Crystals of space group P-6m2 that contain nickel and their calculated formation energy and mean nearest-neighbour distance

The table gives the formation energy and mean nearest-neighbour distance calculated for 7 crystals of space group P-6m2 that contain nickel. The calculations were performed with VASP at the PBE level.

| crystal | formation energy (eV/atom) | mean nearest-neighbour distance (Å) |
|---|---|---|
| InNi4Ge | -0.122 | 2.44 |
| Al2Ga2Ni7 | -0.371 | 2.38 |
| Al2NiAg | -0.269 | 2.55 |
| InNi3Bi | 0.062 | 2.55 |
| Al2Ni7Si2 | -0.483 | 2.35 |
| Al2Ni7Sn2 | -0.273 | 2.43 |
| Al2Ni7Ge2 | -0.372 | 2.38 |

For Al2Ni7Si2 2.35 Å, Al2Ni7Ge2 2.38 Å, Al2Ni7Sn2 2.43 Å, where one element is replaced by the next heavier member of its group, the mean nearest-neighbour distance becomes larger at each step. In most cases, the formation energy is higher where the mean nearest-neighbour distance is larger. An exception is found for Al2NiAg and InNi4Ge. The mean nearest-neighbour distance of Al2NiAg is larger (2.55 Å against 2.44 Å), yet its formation energy is lower (-0.269 eV/atom against -0.122 eV/atom).